Band gaps of crystals of space group C2/m that contain oxygen

The table lists 11 crystals of space group C2/m that contain oxygen together with their band gaps, as calculated with PW91 in FLEUR. Before these calculations, we relaxed all structures with PBE. The mean atomic mass is not a calculated result. It follows directly from the formula.

| crystal | band gap (eV) | mean atomic mass (u) |
|---|---|---|
| MgZn2Hg2O5 | 0.00 | 63.62 |
| Bi4PBrO4 | 0.45 | 101.08 |
| Bi4PIO4 | 0.46 | 105.78 |
| Bi4PClO4 | 0.47 | 96.63 |
| In2O3 | 0.75 | 55.53 |
| Ge3SnO8 | 0.90 | 38.72 |
| HfGe3O8 | 1.63 | 43.70 |
| Ga2O3 | 1.98 | 37.49 |
| TiO2 | 2.73 | 26.62 |
| Mg2ZnO3 | 2.90 | 27.00 |
| Y2O3 | 4.04 | 45.16 |

The band gap is largest for Y2O3 and smallest for MgZn2Hg2O5, with values of 4.04 eV and 0.00 eV. On the whole, the band gap goes down as the mean atomic mass goes up, although some crystals may not fit the trend. A case that breaks the pattern is Y2O3 next to Ga2O3. Its mean atomic mass is higher, 45.16 u compared with 37.49 u, and still its band gap is larger, 4.04 eV compared with 1.98 eV.

As usual for PW91, the band gaps here are likely smaller than what is measured.